Debye temperature and longitudinal speed of sound of crystals that contain oxygen, calculated values

This entry collects the Debye temperature and longitudinal speed of sound of 11 crystals that contain oxygen. The values are results of PET-OMAD-S calculations performed with UPET.

| crystal | structure | elastic Debye temperature (K) | longitudinal speed of sound (km/s) |
|---|---|---|---|
| NaLiN2O6 | R-3 | 414.7 | 5.008 |
| Sr3Ca3V4O14 | Cmmm | 630.8 | 7.685 |
| WSeO6 | P4mm | 481.7 | 5.789 |
| ZnWO4 | P2/c | 378.8 | 5.268 |
| Mg2HgO3 | I4/mmm | 386.4 | 5.334 |
| LiNbO3 | P4/mbm | 683.4 | 7.882 |
| SnSiO4 | I-4 | 277.3 | 3.534 |
| ReW2O9 | Cmmm | 560.2 | 7.165 |
| ZnCdC2O6 | R-3 | 460.2 | 5.981 |
| TaSbO5 | Pm | 435.7 | 6.385 |
| CrWO6 | P4/nmm | 417.2 | 4.899 |

The Debye temperature generally increases with the longitudinal speed of sound. Where the longitudinal speed of sound is higher, the Debye temperature is for the most part higher too. The tendency does not hold for ZnWO4 and CrWO6. With a longitudinal speed of sound of 5.268 km/s, ZnWO4 lies above CrWO6 at 4.899 km/s, yet the Debye temperature of ZnWO4 is lower, with 378.8 K against 417.2 K. A further exception is found in TaSbO5 and WSeO6: TaSbO5 has the higher longitudinal speed of sound (6.385 km/s against 5.789 km/s), yet its Debye temperature (435.7 K) is lower than that of WSeO6 (481.7 K). The Debye temperature ranges from 277.3 K for SnSiO4 to 683.4 K for LiNbO3.